## Work function and density of states near the Fermi level of films with (11-20) faces

The calculations used r2SCAN in VASP and cover 10 films with (11-20) faces. For each, the table gives the work function and density of states near the Fermi level. The calculations used structures that had previously been relaxed with PBEsol.

```
crystal          crystal structure                    film  work function (eV)  DOS within 0.2 eV of the Fermi level (states/eV per atom)
Sc4Ta6C5(11-20)                  –  8 Å, Sc at the surface               2.917                                                       0.76
AlNi(11-20)                   P3m1                   8.2 Å               4.334                                                       0.70
WMo6(11-20)                    R-3                  17.6 Å               4.224                                                       0.62
TiNbN2(11-20)                P-6m2                   4.4 Å               3.778                                                       0.53
NbN(11-20)                 WC type                   8.8 Å               4.150                                                       0.51
In3NiPd(11-20)                P3m1                   4.4 Å               4.396                                                       0.49
InAuPdSn(11-20)               P3m1                   8.4 Å               4.396                                                       0.48
HfAs(11-20)               P6_3/mmc                   5.6 Å               4.051                                                       0.39
CoPtO2(11-20)                 R-3m                   5.6 Å               4.965                                                       0.37
TaMoN2(11-20)                 P3m1                   9.2 Å               3.744                                                       0.34
```

The largest work function in the table belongs to CoPtO2(11-20), at 4.965 eV, and the smallest work function to Sc4Ta6C5(11-20), at 2.917 eV. No consistent trend connects the work function with the density of states near the Fermi level in this table. A similar work function does not guarantee a similar density of states near the Fermi level. AlNi(11-20) and InAuPdSn(11-20) have a work function of 4.334 eV and 4.396 eV but a density of states near the Fermi level of 0.70 states/eV per atom and 0.48 states/eV per atom.